### Computed work function and density of states near the Fermi level of films with (001) faces

This memo covers 7 films with (001) faces. For each, work function and density of states near the Fermi level were calculated with PBE, using CP2K. All geometries come from a prior relaxation with LDA.

| crystal | crystal structure | film | work function (eV) | DOS within 0.2 eV of the Fermi level (states/eV per atom) |
|---|---|---|---|---|
| TiN(001) | rock salt | 14.6 Å | 2.7 | 0.446 |
| ZrHf2C3(001) | Immm | 14.6 Å | 3.6 | 0.297 |
| TiNi(001) | Cmcm | 9.2 Å | 4.0 | 0.740 |
| InAu3(001) | Pmmn | 10.2 Å | 4.6 | 0.354 |
| CoNi2O3(001) | Immm | 4.5 Å | 4.7 | 0.816 |
| CuS2(001) | Pa-3 | 5.7 Å | 5.2 | 0.815 |
| RhRu2(001) | C2/c | 8.5 Å | 5.2 | 1.190 |

RhRu2(001) has the highest density of states near the Fermi level in the table, at 1.190 states/eV per atom. ZrHf2C3(001) has the lowest, at 0.297 states/eV per atom. Crystals with a larger work function mostly have a higher density of states near the Fermi level as well. ZrHf2C3(001) and TiN(001) do not fit. With 3.6 eV against 2.7 eV, ZrHf2C3(001) has the larger work function. Its density of states near the Fermi level, 0.297 states/eV per atom, is nonetheless lower than that of TiN(001), 0.446 states/eV per atom.